## Calculated shear modulus, longitudinal speed of sound and mean nearest-neighbour distance for crystals that contain oxygen

For 16 crystals that contain oxygen, the shear modulus, longitudinal speed of sound and mean nearest-neighbour distance were calculated with rigid-ion Morse. The calculations were done in LAMMPS 22 Jul 2025. The table shows the results.

| crystal | structure | shear modulus (GPa) | longitudinal speed of sound (km/s) | mean nearest-neighbour distance (Å) |
|---|---|---|---|---|
| Ba2SiGeO6 | P2_1 | 18.8 | 3.67 | 1.83 |
| ZnSiO3 | Amm2 | 55.5 | 7.15 | 1.68 |
| Mg2ZnSiO5 | Cmme | 72.6 | 7.98 | 1.79 |
| SrCaO2 | P4/nmm | 50.4 | 6.06 | 2.41 |
| Sr6ZrO8 | Fm-3m | 40.4 | 5.18 | 2.34 |
| ZrZnO3 | R-3 | 48.0 | 6.05 | 2.07 |
| Si2GeSnO8 | P-1 | 137.9 | 9.13 | 1.83 |
| Mg4ScAlO7 | P6_3/mmc | 48.5 | 8.29 | 1.96 |
| Mg3Al2O6 | R3m | 31.1 | 8.15 | 1.92 |
| SrO | P6_3/mmc | 13.6 | 4.28 | 2.51 |
| SrO | zinc blende | 5.3 | 3.86 | 2.47 |
| Ba3Sr2CaO6 | P-62m | 31.8 | 4.46 | 2.58 |
| TiSi2GeO8 | Pm | 133.9 | 9.96 | 1.83 |
| Ba2Sr2CaO5 | Cm | 37.5 | 4.76 | 2.49 |
| CaSnO3 | cubic perovskite | 94.0 | 7.32 | 2.17 |
| Al2GeO5 | Pnma | 77.5 | 8.13 | 1.73 |

Si2GeSnO8 has a shear modulus of 137.9 GPa. This is the highest shear modulus in the table. SrO (zinc blende) has the lowest shear modulus, at 5.3 GPa. In most cases, a higher longitudinal speed of sound goes with a higher shear modulus. The trend does not hold for Mg3Al2O6 and SrCaO2. Mg3Al2O6 has a longitudinal speed of sound of 8.15 km/s, while SrCaO2 has 6.06 km/s. However, Mg3Al2O6 has a shear modulus of 31.1 GPa, which is lower than the 50.4 GPa of SrCaO2. Likewise, Mg4ScAlO7 and CaSnO3 go against the tendency. The longitudinal speed of sound is higher for Mg4ScAlO7 (8.29 km/s) than for CaSnO3 (7.32 km/s). The shear modulus of Mg4ScAlO7 (48.5 GPa) is nevertheless lower than that of CaSnO3 (94.0 GPa). The 4 crystals that contain germanium have a mean shear modulus of 92.0 GPa. The other crystals have a mean shear modulus of 44.1 GPa.